## Calculated lattice parameter b and lattice parameter a for crystals of space group P2_1/m that contain germanium

We ran optB88-vdW calculations in SIESTA 5.4.2 for 8 crystals of space group P2_1/m that contain germanium. The table shows the resulting lattice parameter b and lattice parameter a.

| crystal | b (Å) | a (Å) |
|---|---|---|
| HfWSiGe | 4.2141 | 5.016 |
| Si3Ge | 3.9236 | 6.490 |
| ZrHfSiGe | 3.8080 | 5.363 |
| HfTaSiGe | 3.7728 | 5.207 |
| HfNbSiGe | 3.7607 | 5.225 |
| HfTiSiGe | 3.7322 | 5.223 |
| Pt2SiGe | 3.6815 | 5.828 |
| Ni2SiGe | 3.4111 | 5.333 |

HfWSiGe has the largest lattice parameter b in the table, with 4.2141 Å. Ni2SiGe has the smallest lattice parameter b, with 3.4111 Å. In this table, lattice parameter a and lattice parameter b show no clear relation.